**Computed values for crystals of three elements: band gaps**

The following data cover 9 crystals of three elements. Their band gaps were calculated with WC, using GPAW. The structures used had previously been relaxed with PBE+D3(BJ). Unlike the other values, the mean atomic mass is fixed by the formula and was not calculated.

| crystal | structure | band gap (eV) | mean atomic mass (u) |
|---|---|---|---|
| PtTeS | P2/m | 0.0 | 118 |
| W2Se3S | P3m1 | 0.8 | 106 |
| ZrPtSe4 | P2/m | 0.0 | 100 |
| GaCuBr4 | C2/m | 0.3 | 75 |
| AlCuBr4 | C2/m | 1.2 | 68 |
| CdSn5O6 | Cm | 0.3 | 67 |
| Mo4SeS7 | Cm | 0.7 | 57 |
| NbS2Cl2 | C2/m | 1.3 | 46 |
| Mg2ZnCl6 | C2/m | 4.5 | 36 |

The band gaps and mean atomic masses broadly run in opposite directions: crystals with a larger band gap mostly show a lower mean atomic mass. The tendency does not hold for W2Se3S and CdSn5O6. Here the crystal with the larger band gap, W2Se3S (0.8 eV against 0.3 eV), has the higher mean atomic mass (106 u against 67 u).